**Data set: maximum shift of a host atom and defect formation energy of point defects in crystals that contain indium**

What follows is a table of maximum shift of a host atom and defect formation energy for 15 point defects in crystals that contain indium, computed with VASP at the r2SCAN level.

| crystal | crystal structure | defect | max. shift of a host atom (Å) | defect formation energy (eV) |
|---|---|---|---|---|
| MgZrInC | P-6m2 | Mg-on-In antisite (next to 6 In and 6 Zr), cell of 32 atoms | 0.03 | 1.09 |
| GaInAs2 | R3m | As-on-Ga antisite, cell of 28 atoms | 0.18 | 2.01 |
| In3SbP2 | C222 | In-on-P antisite (site 3 of 3), cell of 24 atoms | 0.28 | 1.68 |
| In6As5P | Cm | In vacancy (site 6 of 6), cell of 23 atoms | 0.22 | 4.03 |
| AlIn3N4 | Pm | Al-on-In antisite (site 2 of 3), cell of 32 atoms | 0.23 | -3.19 |
| AlIn3PN3 | P3m1 | P vacancy, cell of 31 atoms | 0.27 | -0.30 |
| KGa2In2 | I4/mmm | Ga-on-In antisite, cell of 25 atoms | 0.12 | 0.17 |
| Sc4InN5 | R-3m | Sc vacancy (site 1 of 2), cell of 29 atoms | 0.16 | 10.25 |
| RbIn6Au4 | P-6m2 | Au-on-In antisite (4-fold site), cell of 33 atoms | 0.12 | 0.40 |
| GaInSb2 | R3m | Li interstitial, cell of 29 atoms | 0.14 | -0.12 |
| In3AsP2 | Pmm2 | In-on-As antisite, cell of 24 atoms | 0.14 | 2.48 |
| GaIn4As5 | R3m | Ga-on-In antisite (site 1 of 4), cell of 30 atoms | 0.16 | -0.06 |
| AlGaInAs3 | P3m1 | As-on-In antisite, cell of 24 atoms | 0.15 | 1.87 |
| Na3In2Ag | Fd-3m | Na vacancy, cell of 23 atoms | 0.13 | 0.66 |
| Al2GaInO6 | R3 | In-on-Al antisite (site 2 of 2), cell of 40 atoms | 0.23 | 4.52 |

The defect formation energy is highest for the Sc vacancy in Sc4InN5, with 10.25 eV, and lowest for the Al-on-In antisite in AlIn3N4, with -3.19 eV. There is no evident connection between the defect formation energy and the maximum shift of a host atom of the crystals listed here.

Defect energies in this data set are for neutral defects, with atoms exchanged with the pure elements.